For 16 films with (001) faces, the minimum direct gap, electron affinity and ionisation energy were calculated at the r2SCAN level in VASP. The results are tabulated below. The geometries used were taken from prior relaxations with PBEsol.

| crystal | crystal structure | film | minimum direct gap (eV) | electron affinity (eV) | ionisation energy (eV) |
|---|---|---|---|---|---|
| HfO2(001) | rutile | 8.0 Å | 3.84 | 1.649 | 5.45 |
| GaN(001) | rock salt | 10.6 Å | 2.31 | 4.424 | 4.77 |
| SnO2(001) | rutile | 8.0 Å | 1.01 | 5.716 | 6.72 |
| CsBr(001) | rock salt | 3.6 Å | 4.91 | 0.860 | 5.77 |
| KCl(001) | rock salt | 18.7 Å | 5.84 | 0.714 | 6.55 |
| In2O3(001) | C2/c | 10.6 Å | 1.84 | 4.717 | 6.54 |
| ScN(001) | rock salt | 13.5 Å | 0.27 | 3.412 | 3.68 |
| SnTe2(001) | Pa-3 | 14.9 Å | 0.61 | 3.944 | 4.30 |
| SnF2(001) | P4_12_12 | 8.2 Å | 4.61 | 2.118 | 6.06 |
| RhAsTe(001) | – | 12 Å, As at the surface | 0.29 | 4.674 | 4.91 |
| NaBr(001) | rock salt | 11.8 Å | 5.12 | 1.579 | 6.70 |
| MgS(001) | – | 10 Å, Mg at the surface | 4.04 | 2.231 | 5.81 |
| GeO2(001) | rutile | 11.6 Å | 1.27 | 6.040 | 7.31 |
| CaTe(001) | rock salt | 15.7 Å | 2.00 | 2.818 | 4.82 |
| Si(001) | diamond | 8.2 Å, H-capped | 1.71 | 3.607 | 5.32 |
| LiInO2(001) | I4_1/amd | 9.3 Å | 2.23 | 3.745 | 5.35 |

Crystals with a larger electron affinity generally had a smaller minimum direct gap. Against the tendency, In2O3(001) shows a larger electron affinity than ScN(001) (4.717 eV vs. 3.412 eV), while its minimum direct gap is larger (1.84 eV vs. 0.27 eV). Comparing GaN(001) with Si(001) gave one more exception. For GaN(001), the electron affinity was larger (4.424 eV as opposed to 3.607 eV), whereas the minimum direct gap was larger (2.31 eV as opposed to 1.71 eV). The upper end of the minimum direct gap range was 5.84 eV, for KCl(001). The lower end was 0.27 eV, for ScN(001). Of the entries, 3 contain tellurium. Their mean minimum direct gap was 0.97 eV, against 3.00 eV for the others.